**Maximum shift of a host atom and outward shift of the neighbours of point defects in crystals that contain phosphorus**

The maximum shift of a host atom and outward shift of the neighbours given here for 17 point defects in crystals that contain phosphorus are calculated values, obtained with MACE-MPA-0+D3(BJ) in MACE.

| crystal | crystal structure | defect | max. shift of a host atom (Å) | mean outward shift of neighbours (Å) |
|---|---|---|---|---|
| Al2InAs2P | Imm2 | In-on-P antisite, cell of 30 atoms | 0.31 | 0.24 |
| Al2Ga2As3P | Cm | As-on-P antisite, cell of 32 atoms | 0.08 | 0.07 |
| LiZnP | half-Heusler | P-on-Zn antisite, cell of 24 atoms | 0.07 | 0.07 |
| Ga2InP3 | P6_3mc | Ga-on-P antisite (next to 4 Ga), cell of 36 atoms | 0.05 | 0.04 |
| BPO4 | I-4 | B vacancy, cell of 47 atoms | 0.15 | 0.02 |
| TaNbAsP | Cm | As-on-Nb antisite (next to 2 As and 4 P), cell of 36 atoms | 0.08 | 0.01 |
| ZnPS3 | C2/m | S-on-P antisite, cell of 30 atoms | 0.07 | 0.00 |
| NaPF6 | R-3 | Na vacancy, cell of 31 atoms | 0.14 | -0.04 |
| In4AsPN2 | I-42m | P-on-As antisite, cell of 32 atoms | 0.08 | -0.07 |
| AlBP2 | P-4m2 | B vacancy, cell of 31 atoms | 0.15 | -0.09 |
| AlIn3SbP3 | R3m | Al vacancy, cell of 31 atoms | 0.43 | -0.11 |
| GaIn4As2P3 | R3m | P-on-In antisite (site 1 of 4), cell of 30 atoms | 0.19 | -0.14 |
| BP | – | B-on-P antisite, sheet, cell of 32 atoms | 0.14 | -0.14 |
| ZnSnP2 | I-42d | Zn-on-Sn antisite, cell of 32 atoms | 0.15 | -0.15 |
| AlGa2P3 | C2/m | P vacancy (next to 3 Ga and 1 P), cell of 23 atoms | 0.56 | -0.24 |
| Al2GaAs2P | P3m1 | As vacancy (next to 4 Al), +1.5% biaxial strain in the (0001) plane, cell of 23 atoms | 0.59 | -0.32 |
| Al2InP3 | P3m1 | P vacancy (next to 1 Al and 3 In), −2.4% biaxial strain in the (0001) plane, cell of 23 atoms | 0.44 | -0.36 |

As a rule, crystals whose maximum shift of a host atom is larger have a smaller outward shift of the neighbours. One departure is seen for the In-on-P antisite in Al2InAs2P, whose maximum shift of a host atom of 0.31 Å is larger than the 0.08 Å of the P-on-As antisite in In4AsPN2, while its outward shift of the neighbours of 0.24 Å is larger than the -0.07 Å of the P-on-As antisite in In4AsPN2.